Substitution energy, distance to the site's neighbours and change in volume per atom for a set of tin-doped crystals

Listed below are 11 tin-doped crystals, each with its substitution energy, distance to the site's neighbours and change in volume per atom, all calculated with PET-MAD-S 1.6 as implemented in UPET.

| crystal | crystal structure | defect | substitution energy (eV) | mean distance to neighbours (Å) | change in volume (%) |
|---|---|---|---|---|---|
| AlRu | CsCl type | Sn-doped, cell of 32 atoms | 1.319 | 2.7652 | 2.170 |
| SiGe | Imm2 | Sn-doped, cell of 32 atoms | 0.529 | 2.5431 | 1.674 |
| GaInCu2O4 | P-3m1 | Sn-doped, cell of 32 atoms | 1.611 | 2.1174 | 2.893 |
| Si2Ge3 | R3m | Sn-doped, cell of 30 atoms | 0.495 | 2.5568 | 1.768 |
| TiN | rock salt | Sn-doped, cell of 32 atoms | 6.060 | 2.1647 | 2.064 |
| Al3In | I4/mmm | Sn-doped, cell of 32 atoms | 0.525 | 3.0673 | 2.122 |
| InAlSb2 | P-4m2 | Sn-doped, cell of 32 atoms | 0.992 | 2.7111 | 0.132 |
| Bi | R-3m | Sn-doped, cell of 32 atoms | 0.278 | 3.3041 | -0.604 |
| Al5Mo | R-3c | Sn-doped, cell of 36 atoms | 1.423 | 2.8455 | 1.596 |
| InAgO2 | P6_3/mmc | Sn-doped, cell of 32 atoms | 0.119 | 2.0958 | 0.234 |
| IrO2 | P4_2/mnm | Sn-doped, cell of 24 atoms | -1.712 | 2.0386 | 1.725 |

- No clear relation between the change in volume per atom and the distance to the site's neighbours is evident in this table.
- A mean distance to the site's neighbours of 2.0839 Å is found for the 3 crystals that contain oxygen, as against 2.7447 Å for the rest of the table.
- Sn-doped Bi stands at the upper end of the range, with a distance to the site's neighbours of 3.3041 Å, and Sn-doped IrO2 at the lower end, with 2.0386 Å.